Crystals of space group P-3m1 that contain nitrogen and their calculated formation energy, volume per atom and density of states near the Fermi level

The entries in the table are the formation energy, volume per atom and density of states near the Fermi level of 14 crystals of space group P-3m1 that contain nitrogen, computed with PBEsol in the unnamed plane-wave code. Whether each of these crystals can be made is a question these calculations do not answer, and some of them exist only on paper.

\begin{tabular}{lrrr}
\hline
crystal & formation energy (eV/atom) & volume per atom (Å³) & DOS within 0.2 eV of the Fermi level (states/eV per atom) \\
\hline
Zr2TaC2N & -1.24 & 11.78 & 0.28 \\
Ta2N3 & -0.94 & 10.23 & 0.37 \\
Ti4Al2CN & -1.03 & 13.24 & 0.44 \\
MnCu2N2 & 0.17 & 9.40 & 0.28 \\
Ti2TaC2N & -1.21 & 10.07 & 0.34 \\
Zr2WN3 & -1.29 & 11.09 & 0.44 \\
LaAl2N3 & -0.97 & 11.08 & 0.25 \\
Hf2TaC2N & -1.25 & 11.52 & 0.25 \\
NbRuN2 & -0.18 & 10.32 & 0.59 \\
Na2MnN2 & -0.09 & 13.38 & 0.37 \\
Nb4Al2CN & -0.70 & 14.07 & 0.40 \\
TiNbN2 & -1.58 & 9.89 & 0.38 \\
InBN2 & 0.42 & 12.70 & 0.23 \\
VMoN2 & -0.95 & 9.11 & 0.46 \\
\hline
\end{tabular}

Of the crystals listed, NbRuN2 has the highest density of states near the Fermi level, 0.59 states/eV per atom, and InBN2 the lowest, 0.23 states/eV per atom. No clear trend links the density of states near the Fermi level to the volume per atom among the entries listed. Among the entries, 3 crystals contain niobium. Their density of states near the Fermi level averages 0.46 states/eV per atom, while the others average 0.34 states/eV per atom. The series Ti2TaC2N 0.34 states/eV per atom, Zr2TaC2N 0.28 states/eV per atom, Hf2TaC2N 0.25 states/eV per atom replaces a single element by the next one down its group, and each step lowers the density of states near the Fermi level.